# Table of mean nearest-neighbour distance and surface energy for films with (110) faces

For 6 films with (110) faces, the mean nearest-neighbour distance and surface energy were computed with SevenNet-0 using SevenNet 0.13.0, and the results are given in the table.

| crystal | crystal structure | film | mean nearest-neighbour distance (Å) | surface energy (J/m²) |
|---|---|---|---|---|
| LiBiI4(110) | Imma | 12.5 Å | 2.914 | 0.054 |
| MnFeNiPd(110) | P4mm | 3.8 Å | 2.467 | 1.175 |
| MnCoNiPt(110) | Pmm2 | 6.4 Å | 2.461 | 1.269 |
| NbFeSb(110) | half-Heusler | 8.4 Å | 2.446 | 1.269 |
| ZrN(110) | rock salt | 6.4 Å | 2.156 | 2.002 |
| SiO2(110) | I-4 | 12.5 Å | 1.604 | 1.568 |

Crystals with a higher surface energy generally have a smaller mean nearest-neighbour distance. The tendency does not hold for ZrN(110) and SiO2(110): ZrN(110) has the higher surface energy of the two, 2.002 J/m² against 1.568 J/m², but its mean nearest-neighbour distance, 2.156 Å, is larger than that of SiO2(110), 1.604 Å. Of the crystals listed, ZrN(110) has the highest surface energy, at 2.002 J/m², and LiBiI4(110) has the lowest, at 0.054 J/m².